### Young's modulus and elastic constant C13 of crystals of space group P3m1

Calculations with PET-OMAD-S, run in UPET, provide the Young's modulus and elastic constant C13 of the 17 crystals of space group P3m1 in the table below.

\begin{tabular}{lrr}
\hline
crystal & Young's modulus (GPa) & C13 (GPa) \\
\hline
Mg3Cd3Se2S4 & 43 & 39 \\
ZnCd2S3 & 56 & 45 \\
ZnBeCd4Te4Se2 & 36 & 33 \\
Al2Ga4Sb3P3 & 77 & 33 \\
Mg3ZnHg2Se6 & 36 & 36 \\
Mg2Zn2TeS3 & 55 & 37 \\
TaNb3Si2C6 & 186 & 137 \\
Ru3Mo2 & 99 & 183 \\
B3Sb2As & 193 & 41 \\
AlIn3As4 & 68 & 30 \\
AlB5N6 & 566 & 65 \\
Al3GaPN3 & 186 & 90 \\
Ga3Bi2Sb & 50 & 25 \\
HfTi5CN5 & 408 & 172 \\
HfWCN & 431 & 155 \\
TaW2Mo3N6 & 144 & 262 \\
NbWSi2C4 & 108 & 148 \\
\hline
\end{tabular}

The lowest elastic constant C13 belongs to Ga3Bi2Sb (25 GPa), the highest elastic constant C13 to TaW2Mo3N6 (262 GPa). Crystals with a higher Young's modulus mostly have a higher elastic constant C13 as well.

AlB5N6 runs against this tendency: its Young's modulus is higher than that of Ru3Mo2 (566 GPa against 99 GPa), yet its elastic constant C13 is lower (65 GPa against 183 GPa). Splitting the table, we find a mean elastic constant C13 of 188 GPa for the 3 crystals that contain tungsten and of 69 GPa for all others.